### Computed values for magnesium-doped crystals: change in volume per atom and distance to the site's neighbours

The following data cover 9 magnesium-doped crystals. Their change in volume per atom and distance to the site's neighbours were calculated with PBEsol, using Quantum ESPRESSO 7.5.

| crystal | crystal structure | defect | change in volume (%) | mean distance to neighbours (Å) |
|---|---|---|---|---|
| Zn3CdO4 | Pm | Mg-doped, cell of 32 atoms | 0.12 | 1.99 |
| ScAl2 | cubic Laves | Mg-doped, cell of 24 atoms | 0.29 | 3.18 |
| Rh | fcc | Mg-doped, cell of 27 atoms | 0.45 | 2.68 |
| Ru | hcp | Mg-doped, cell of 36 atoms | 0.55 | 2.71 |
| ZnCu | R-3m | Mg-doped, cell of 32 atoms | 0.99 | 2.64 |
| AlP | zinc blende | Mg-doped, cell of 32 atoms | 1.02 | 2.49 |
| ScAlO3 | R3c | Mg-doped, cell of 40 atoms | 1.84 | 2.05 |
| Na3LiI4 | P-43m | Mg-doped, cell of 32 atoms | 2.13 | 2.99 |
| Na3In2Ag | Fd-3m | Mg-doped, cell of 24 atoms | 2.43 | 3.01 |

Judged from this table, change in volume per atom and distance to the site's neighbours are not related in any obvious manner.